Table of density, lattice parameter a and formation energy: crystals of space group P4mm that contain fluorine

Calculated with PBE in Quantum ESPRESSO, the density, lattice parameter a and formation energy of 6 crystals of space group P4mm that contain fluorine are collected in the table below. Unlike the other columns, the mean atomic mass follows directly from the formula.

```
crystal,density (g/cm³),a (Å),formation energy (eV/atom),mean atomic mass (u)
BaSrZn2N2F2,5.6,3.78,-1.485,53
NaBiI2F2,5.3,4.36,-1.595,87
CsTlBrF,4.8,4.54,-1.775,109
NaBiBr2F2,5.9,4.11,-1.747,72
CsRbClF,3.2,4.46,-2.295,68
NaBiCl2F2,5.1,4.03,-1.876,57
```

In most pairs, the crystal with the higher mean atomic mass also has the larger lattice parameter a. The tendency fails for NaBiI2F2 and CsRbClF. Although NaBiI2F2 has the higher mean atomic mass, 87 u against 68 u, its lattice parameter a of 4.36 Å is smaller than the 4.46 Å of CsRbClF. At 4.54 Å, the lattice parameter a of CsTlBrF is the largest in the set, and at 3.78 Å, that of BaSrZn2N2F2 is the smallest.

Slightly large volumes are usual with PBE, and the densities are correspondingly slightly too low.